## Point defects in crystals that contain selenium: gap between filled and empty levels and maximum atomic spin moment

The table below holds the gap between filled and empty levels and maximum atomic spin moment for 6 point defects in crystals that contain selenium. All values are computed with r2SCAN+rVV10 in the unnamed code.

\begin{tabular}{lrrrr}
\hline
crystal & crystal structure & defect & gap between filled and empty levels (eV) & max. spin moment of an atom (μB) \\
\hline
SnSe2 & CdI2 type & Cu-doped, cell of 27 atoms & 0.0 & 0.26 \\
InSe & P6\_3/mmc & Ru-doped, cell of 32 atoms & 0.0 & 0.67 \\
Bi2SeO2 & I4/mmm & Nb-doped, cell of 25 atoms & 0.0 & 0.95 \\
GaTlSeS & P-6m2 & Fe-doped, cell of 32 atoms & 0.2 & 3.54 \\
Cu2ZnSnSe4 & I-4 & Mo-doped, cell of 32 atoms & 0.3 & 1.49 \\
HgSe & P3\_221 & Mn-doped, cell of 24 atoms & 0.8 & 4.44 \\
\hline
\end{tabular}

On the whole, a larger gap between filled and empty levels goes with a larger maximum atomic spin moment in this table. Mo-doped Cu2ZnSnSe4 has a larger gap between filled and empty levels than Fe-doped GaTlSeS (0.3 eV against 0.2 eV), yet its maximum atomic spin moment is smaller (1.49 μB against 3.54 μB).